**Band gap and ionisation energy computed for films that contain sulfur**

Calculations with PBE+D3(BJ) in VASP 6.6.1 give the band gap and ionisation energy of the 7 films that contain sulfur shown in the table. Structural relaxation was carried out separately, with PBE, prior to these calculations.

\begin{tabular}{lrrrr}
\hline
crystal & crystal structure & film & band gap (eV) & ionisation energy (eV) \\
\hline
CsGaS2(001) & C2/c & 16.6 Å & 2.66 & 5.235 \\
CdZnS2(11-20) & R3m & 4.0 Å & 2.40 & 6.087 \\
SrCaTeS(11-20) & R3m & 8.8 Å & 2.03 & 4.391 \\
Zn5Se3S2(100) & I-4m2 & 8.0 Å & 1.97 & 5.787 \\
AgGaS2(110) & I-42d & 8.2 Å & 1.60 & 5.961 \\
LaAgSO(100) & P4/nmm & 8.2 Å & 1.37 & 4.086 \\
SnSeS(110) & Imma & 8.1 Å & 0.67 & 5.830 \\
\hline
\end{tabular}

Plotting the ionisation energy against the band gap for these entries gives no recognizable trend. The highest ionisation energy in the table belongs to CdZnS2(11-20), with 6.087 eV. The lowest belongs to LaAgSO(100), with 4.086 eV.